# The maximum zone-centre phonon frequency without LO shift and lattice parameter a of crystals with the fluorite structure

The values in the table are the maximum zone-centre phonon frequency without LO shift and lattice parameter a of 9 crystals with the fluorite structure, each calculated with MACE-MPA-0 in MACE.

```
crystal  max. phonon at Γ, no LO shift (cm⁻¹)  a (Å)
ZrSe2                                     133  6.588
ZrS2                                      226  6.264
NiAs2                                     135  5.901
NiW2                                      177  5.742
CoMo2                                     160  5.704
LaH2                                      991  5.619
CaF2                                      288  5.533
TiF2                                      324  5.201
SnO2                                      529  5.097
```

No crystal in the table exceeded the maximum zone-centre phonon frequency without LO shift of LaH2, which came to 991 cm⁻¹, and none fell below the 133 cm⁻¹ of ZrSe2. The lattice parameter a and the maximum zone-centre phonon frequency without LO shift tended to move in opposite directions in this table. The tendency did not hold for ZrS2 and CoMo2. Although ZrS2 had the larger lattice parameter a, 6.264 Å against 5.704 Å, its maximum zone-centre phonon frequency without LO shift was higher (226 cm⁻¹ against 160 cm⁻¹).